Effective electron mass and volume per atom of crystals of three elements

What the table holds is the effective electron mass and volume per atom of 9 crystals of three elements, and every value comes from an r2SCAN+SOC calculation run in the unnamed code.

```
crystal	electron mass (mₑ)	volume per atom (Å³)
Cd3SeS2 (Imm2)	0.131	26.462
TlAgTe (Pnma)	0.262	28.370
TlAgSe (Pnma)	0.262	24.642
TlAgS (Pnma)	0.343	24.215
SrHfO3 (cubic perovskite)	0.489	13.953
KYF4 (R-3m)	0.568	15.818
Cs2SnCl6 (Fm-3m)	0.611	31.988
Cs2PtCl6 (Fm-3m)	0.948	30.707
ScBN2 (R3m)	1.386	9.999
```

Here the volume per atom doesn't say much about the effective electron mass, and the two don't line up in any clear way.